This table collects calculated maximum zone-centre phonon frequency without LO shift, Young's modulus, elastic constant C12 and density for 7 crystals of space group P-6m2. All values come from PET-MAD-S 1.6 calculations carried out in UPET.

| crystal | max. phonon at Γ, no LO shift (cm⁻¹) | Young's modulus (GPa) | C12 (GPa) | density (g/cm³) |
|---|---|---|---|---|
| RhRu3 | 239.7 | 355.25 | 176 | 12.44 |
| HfRuWC | 616.3 | 279.58 | 127 | 14.33 |
| Zr4AlSiN2 | 498.9 | 226.68 | 82 | 5.81 |
| TaNbRuC | 588.8 | 214.74 | 122 | 11.62 |
| InPd2Sb | 200.1 | 50.46 | 108 | 9.21 |
| K2ZnCdBi2 | 158.8 | 38.04 | 19 | 5.38 |
| La2Se2S | 305.4 | 28.02 | 61 | 4.47 |

A higher elastic constant C12 generally goes with a higher density in this table, with some exceptions. The tendency does not hold for RhRu3 and HfRuWC. With an elastic constant C12 of 176 GPa, RhRu3 exceeds HfRuWC (127 GPa), while its density of 12.44 g/cm³ is lower than the 14.33 g/cm³ of HfRuWC. The elastic constant C12 ranges from 19 GPa for K2ZnCdBi2 to 176 GPa for RhRu3. Crystals that contain ruthenium, 3 in number, show a mean elastic constant C12 of 142 GPa, compared with 68 GPa for the rest.